### Crystals that contain indium: band gaps

What follows is a table of 6 crystals that contain indium together with their band gaps. The values are not measured but calculated, using evGW0@r2SCAN as implemented in VASP 6.6.1. The geometries on which these values rest were obtained earlier by relaxation with r2SCAN+D3(BJ). The column of mean atomic masses is derived from the formulae and does not depend on the calculations.

| crystal | structure | mean atomic mass (u) | band gap (eV) |
|---|---|---|---|
| InPS4 | I222 | 45.7 | 3.945 |
| AlIn7S8 | Cm | 68.0 | 2.138 |
| AlIn7Se8 | Cm | 91.4 | 1.561 |
| InSe | P6_3mc | 96.9 | 1.315 |
| In2TeSe | P3m1 | 109.1 | 1.013 |
| In2TeSe | P-3m1 | 109.1 | 1.105 |

The band gaps range from 1.013 eV for In2TeSe (P3m1) up to 3.945 eV for InPS4. A tendency can be seen between the two properties, in that a larger band gap usually comes with a lower mean atomic mass.